Crystals that contain selenium: computed shear modulus, bulk modulus, band gap and Poisson's ratio

Calculations with PBE+D3(BJ) in the unnamed plane-wave code were carried out for 7 crystals that contain selenium, and the resulting shear modulus, bulk modulus, band gap and Poisson's ratio are collected in the table.

```
crystal             shear modulus (GPa)  bulk modulus (GPa)  band gap (eV)  Poisson's ratio
GeSnSe4 (P-3m1)                    18.2                  36            0.0            0.286
TiTeSe (P3m1)                      26.6                  39            0.0            0.222
SnTeSe (P3m1)                       7.8                  56            0.0            0.434
In6Te2SeS3 (Cm)                    13.9                  27            0.3            0.279
Hf3Se5S (Cm)                       26.8                  36            0.4            0.204
Al2GaTl3TeSe5 (Cm)                 14.6                  26            0.4            0.263
ZrHf2Se2S4 (C2/m)                  26.8                  37            0.5            0.209
```

Averaged over the 4 crystals that contain tellurium, the shear modulus comes to 15.7 GPa, while the other crystals give a mean of 23.9 GPa. A higher Poisson's ratio mostly goes together with a lower shear modulus in this table. An exception is found for GeSnSe4 and In6Te2SeS3: GeSnSe4 has the higher Poisson's ratio of the two (0.286 against 0.279), yet its shear modulus is higher (18.2 GPa against 13.9 GPa). As is usual for PBE+D3(BJ), the calculated band gaps are expected to be smaller than measured gaps.